The table lists the effective electron mass and minimum direct gap of 7 crystals that contain gold, calculated with mBJ in VASP. Structures: relaxed in advance with PBE, not with the method used for these values.

| crystal | structure | electron mass (mₑ) | minimum direct gap (eV) |
|---|---|---|---|
| KLi2AuO2 | I4mm | 1.2 | 4.4 |
| AlAuS2 | P6_3/mmc | 0.4 | 2.6 |
| ScAuF4 | R-3m | 0.9 | 2.5 |
| AlAuSe2 | P6_3/mmc | 0.2 | 2.0 |
| CsAuF2 | R-3m | 0.6 | 1.8 |
| Al2Au2TeSe3 | C2 | 0.2 | 1.5 |
| GaAuGeSe4 | I-4 | 0.2 | 1.2 |

The 3 crystals that contain selenium have a mean effective electron mass of 0.2 mₑ. The others average 0.8 mₑ. As a rule, the minimum direct gap is larger for the crystals whose effective electron mass is larger. ScAuF4 departs from the tendency relative to AlAuS2: a larger effective electron mass (0.9 mₑ against 0.4 mₑ) with a smaller minimum direct gap (2.5 eV against 2.6 eV).